## Effective hole mass and minimum optical phonon frequency for a set of crystals that contain oxygen

For 8 crystals that contain oxygen, the effective hole mass and minimum optical phonon frequency below were computed with LDA using SIESTA.

```
crystal            hole mass (mₑ)  min. optical phonon at Γ (cm⁻¹)
Sr2SnPbO6 (I4/m)            1.742                           -103.2
Li5SbO5 (C2/m)              1.429                            153.4
SnPbO2 (P4mm)               2.498                            101.8
SnSiO4 (P321)               1.403                           -105.2
Ba2TiPbO6 (Fm-3m)           1.153                            -42.6
GaAg2BiO4 (P-3m1)           1.592                             11.4
GaAu2BiO4 (P-3m1)           0.425                             30.5
HfSnO4 (Cmmm)               1.637                             99.6
```

SnPbO2 has the largest effective hole mass in the table, 2.498 mₑ, and GaAu2BiO4 the smallest, 0.425 mₑ. The minimum optical phonon frequency does not follow the effective hole mass in any clear way here. The 4 crystals that contain tin have a mean effective hole mass of 1.820 mₑ, the others one of 1.150 mₑ.

Any negative phonon frequency in the table is an imaginary one, and its presence means that this form of the structure is not stable.